# Minimum direct gap and ionisation energy of single layers

The minimum direct gap and ionisation energy of 12 single layers are collected here. Each value is the result of a calculation with PBE+D4 in VASP 6.6.1. Relaxation of the structures was done earlier, using PBE+D3(BJ).

| crystal | minimum direct gap (eV) | ionisation energy (eV) |
|---|---|---|
| Sb2Te3 | 1.0 | 4.9 |
| Bi2Sb2Te3Se3 | 1.0 | 5.2 |
| BiSb3Te4Se2 | 1.0 | 5.0 |
| CuTe2Cl | 1.1 | 5.0 |
| BiSbTe3 | 1.1 | 5.1 |
| Bi3SbTe6 | 1.2 | 5.2 |
| Bi2Te2Se | 1.2 | 5.3 |
| BiSbS2I2 | 1.6 | 5.6 |
| P2Se3 | 2.0 | 5.4 |
| GaSe | 2.1 | 5.8 |
| BiBr3 | 3.1 | 7.2 |
| AlBr3 | 4.1 | 7.0 |

Crystals that contain tellurium, 7 in all, average 1.1 eV in minimum direct gap, against 2.6 eV for the rest. Where the minimum direct gap is larger, the ionisation energy is mostly higher too. Not every crystal fits. CuTe2Cl has the larger minimum direct gap (1.1 eV, against 1.0 eV for Bi2Sb2Te3Se3) but the lower ionisation energy (5.0 eV, against 5.2 eV).